Results for crystals that contain selenium: minimum optical phonon frequency, maximum zone-centre phonon frequency without LO shift and volume per atom

Each of the 12 crystals that contain selenium in the table has its minimum optical phonon frequency, maximum zone-centre phonon frequency without LO shift and volume per atom listed, as calculated with PET-OMAD-S in UPET.

| crystal | structure | min. optical phonon at Γ (cm⁻¹) | max. phonon at Γ, no LO shift (cm⁻¹) | volume per atom (Å³) |
|---|---|---|---|---|
| Cd6Te5Se | P2/m | 24 | 140.7 | 26.224 |
| Cd2TeSe | P-4m2 | 35 | 168.2 | 31.103 |
| Zn2Cd2TeSe3 | Cm | 28 | 194.9 | 26.532 |
| Hg4Te2SeS | P3m1 | 11 | 250.6 | 30.747 |
| Cd6SeS5 | P-3m1 | 39 | 259.6 | 20.154 |
| Zn3Hg3TeSe2S3 | P31m | 32 | 293.6 | 24.628 |
| Mg7HgTe2Se6 | Amm2 | 22 | 298.5 | 28.116 |
| TaNbSe3 | P2_1/m | 76 | 299.5 | 19.561 |
| Mg4TeSe2S | Cm | 42 | 323.8 | 26.765 |
| Sc2SeS2 | I-4m2 | 29 | 379.1 | 23.539 |
| BeCd2SeS2 | Imm2 | 47 | 501.1 | 21.787 |
| Zn2BeSe3 | I-4m2 | 65 | 504.8 | 20.456 |

- Of all entries, Cd2TeSe has the largest volume per atom (31.103 Å³) and TaNbSe3 the smallest volume per atom (19.561 Å³).
- There is a tendency for the volume per atom to be smaller in crystals whose minimum optical phonon frequency is higher.
- An exception appears with Cd2TeSe (minimum optical phonon frequency 35 cm⁻¹, volume per atom 31.103 Å³) and Cd6Te5Se (minimum optical phonon frequency 24 cm⁻¹, volume per atom 26.224 Å³): the crystal with the higher minimum optical phonon frequency, Cd2TeSe, has the larger volume per atom.
- For the 7 crystals that contain tellurium, the mean volume per atom is 27.731 Å³. For all other crystals it is 21.099 Å³.